Below are 9 films with (110) faces. For each, the table gives ionisation energy, band gap and electron affinity as calculated with PBE0@PBE in GPAW. Relaxation of the structures was done earlier, with PBE.

\begin{tabular}{lrrrrr}
\hline
crystal & crystal structure & film & ionisation energy (eV) & band gap (eV) & electron affinity (eV) \\
\hline
AgGaS2(110) & I-42d & 10.2 Å & 7.184 & 3.4 & 3.8 \\
SiO2(110) & I-4 & 12.5 Å & 9.920 & 6.4 & 3.6 \\
GaP(110) & zinc blende & 7.8 Å & 6.163 & 2.6 & 3.5 \\
BN(110) & zinc blende & 5.1 Å & 7.796 & 4.8 & 3.0 \\
SrS(110) & rock salt & 6.4 Å & 4.831 & 3.0 & 1.8 \\
SrCO3(110) & Pnma & 8.4 Å & 7.139 & 5.6 & 1.6 \\
KI(110) & CsCl type & 9.2 Å & 6.065 & 4.6 & 1.4 \\
NaH(110) & rock salt & 8.5 Å & 5.146 & 4.3 & 0.9 \\
C(110) & diamond & 5.1 Å, H-capped & 4.457 & 3.9 & 0.6 \\
\hline
\end{tabular}

- The electron affinity of AgGaS2(110) is 3.8 eV, the largest here. The electron affinity of C(110) is 0.6 eV, the smallest here.
- The ionisation energy follows the electron affinity in most cases. A larger electron affinity tends to mean a higher ionisation energy.
- An example that breaks the trend is SrS(110), whose electron affinity of 1.8 eV is larger than the 1.4 eV of KI(110), but whose ionisation energy of 4.831 eV is lower than the 6.065 eV of KI(110).